**Computed substitution energy and density of states near the Fermi level for a set of antimony-doped crystals that contain sulfur**

This table shows the substitution energy and density of states near the Fermi level of 11 antimony-doped crystals that contain sulfur. None of the values is measured: all were calculated in GPAW with r2SCAN+D3(BJ).

| crystal | crystal structure | defect | substitution energy (eV) | DOS within 0.4 eV of the Fermi level (states/eV per atom) |
|---|---|---|---|---|
| SnTeS | P3m1 | Sb-doped, cell of 24 atoms | 0.543 | 0.39 |
| VMoS4 | P-6m2 | Sb-doped, cell of 24 atoms | 4.494 | 0.13 |
| Pt3Se4S2 | P3m1 | Sb-doped, cell of 36 atoms | 0.323 | 0.17 |
| TaMoSeS3 | P3m1 | Sb-doped, cell of 24 atoms | 2.773 | 0.31 |
| TaWSeS3 | P3m1 | Sb-doped, cell of 24 atoms | 2.328 | 0.53 |
| TiMoTe2S2 | P3m1 | Sb-doped, cell of 24 atoms | 1.887 | 0.44 |
| NbWSe2S2 | P-6m2 | Sb-doped, cell of 24 atoms | 2.708 | 0.38 |
| TaW3Te2S6 | P3m1 | Sb-doped, cell of 36 atoms | 0.194 | 0.17 |
| TiMoS4 | P-6m2 | Sb-doped, cell of 24 atoms | 2.330 | 0.42 |
| TaSnSe2S2 | Pm | Sb-doped, cell of 24 atoms | 1.519 | 0.25 |
| HfTiSe2S2 | P2/m | Sb-doped, cell of 24 atoms | 3.873 | 0.20 |

If we compare the substitution energy with the density of states near the Fermi level, no clear pattern appears in this set of crystals.